# The band gap, effective hole mass and mean nearest-neighbour distance of crystals that contain bromine

With rev-vdW-DF2 in VASP, the band gap, effective hole mass and mean nearest-neighbour distance were calculated for 8 crystals that contain bromine. The results are listed in the table.

| crystal | band gap (eV) | hole mass (mₑ) | mean nearest-neighbour distance (Å) |
|---|---|---|---|
| Be2IBr3 (Cm) | 4.7 | 2.25 | 2.2370 |
| SiBr4 (P2_1/c) | 3.8 | 2.67 | 2.2145 |
| SnPbBr4 (P2/m) | 1.9 | 0.90 | 3.0229 |
| SbSBr (Pnma) | 1.6 | 0.73 | 2.6710 |
| Ge3I4Br2 (P-3m1) | 1.2 | 1.41 | 2.9575 |
| IrTe6Br3 (R-3c) | 0.9 | 0.64 | 2.7662 |
| PdBrCl (Cc) | 0.6 | 1.82 | 2.3735 |
| BiBr (C2/m) | 0.5 | 0.43 | 2.9609 |

Crystals with a larger effective hole mass mostly have a smaller mean nearest-neighbour distance. This is a tendency, not a strict rule. Against this tendency, the mean nearest-neighbour distance of SnPbBr4 (3.0229 Å) is larger than that of IrTe6Br3 (2.7662 Å), although SnPbBr4 has a larger effective hole mass (0.90 mₑ against 0.64 mₑ).